**Films that contain silicon: band gap and ionisation energy**

This table records the band gap and ionisation energy obtained for 7 films that contain silicon. All values were calculated with LAK in VASP 6.6.1. Before these calculations, the structures had been relaxed with PBEsol.

```
crystal,crystal structure,film,band gap (eV),ionisation energy (eV)
SiSn(110),zinc blende,"12.7 Å, H-capped",1.538,4.715
Si5Sn(010),Imm2,"11.9 Å, H-capped",1.120,4.512
SiGeO4(001),P2_1/c,4.7 Å,5.325,8.763
SnSiO4(010),Pc,16.0 Å,3.380,8.738
Si3N4(0001),P6_3/m,5.8 Å,2.919,6.436
SiC(110),zinc blende,"20.0 Å, H-capped",2.362,5.363
Si3Sn(11-20),P3m1,"4.0 Å, H-capped",3.263,5.731
```

Of all entries, the band gap of SiGeO4(001) was largest (5.325 eV), and that of Si5Sn(010) was smallest (1.120 eV). As a tendency, the band gap was larger for crystals with a higher ionisation energy. Against this tendency, the band gap of Si3N4(0001) (2.919 eV) was smaller than that of Si3Sn(11-20) (3.263 eV), even though its ionisation energy was higher (6.436 eV against 5.731 eV). The mean band gap was 2.325 eV for the 4 crystals that contain tin, and 3.535 eV for the rest. The ionisation energy of SiGeO4(001) (8.763 eV) was close to that of SnSiO4(010) (8.738 eV). Their band gap, however, was clearly different, at 5.325 eV and 3.380 eV.